**Calculated volume per atom and density of states near the Fermi level of crystals of space group Pnma**

For each of 8 crystals of space group Pnma, the table records the volume per atom and density of states near the Fermi level as calculated with LDA in CP2K.

```json
[
  {"crystal": "LaGe", "volume per atom (Å³)": 25.657, "DOS within 0.2 eV of the Fermi level (states/eV per atom)": 0.799},
  {"crystal": "CrP", "volume per atom (Å³)": 11.476, "DOS within 0.2 eV of the Fermi level (states/eV per atom)": 0.792},
  {"crystal": "FeB", "volume per atom (Å³)": 7.536, "DOS within 0.2 eV of the Fermi level (states/eV per atom)": 0.786},
  {"crystal": "FeSe", "volume per atom (Å³)": 13.222, "DOS within 0.2 eV of the Fermi level (states/eV per atom)": 0.760},
  {"crystal": "MnP", "volume per atom (Å³)": 11.266, "DOS within 0.2 eV of the Fermi level (states/eV per atom)": 0.546},
  {"crystal": "ZrTe", "volume per atom (Å³)": 23.504, "DOS within 0.2 eV of the Fermi level (states/eV per atom)": 0.404},
  {"crystal": "ZrPb", "volume per atom (Å³)": 22.974, "DOS within 0.2 eV of the Fermi level (states/eV per atom)": 0.318},
  {"crystal": "InSe", "volume per atom (Å³)": 25.002, "DOS within 0.2 eV of the Fermi level (states/eV per atom)": 0.263}
]
```

At one end of the range stands LaGe, with a volume per atom of 25.657 Å³. At the other stands FeB, with 7.536 Å³. Within this set, knowing the density of states near the Fermi level of a crystal says little about its volume per atom.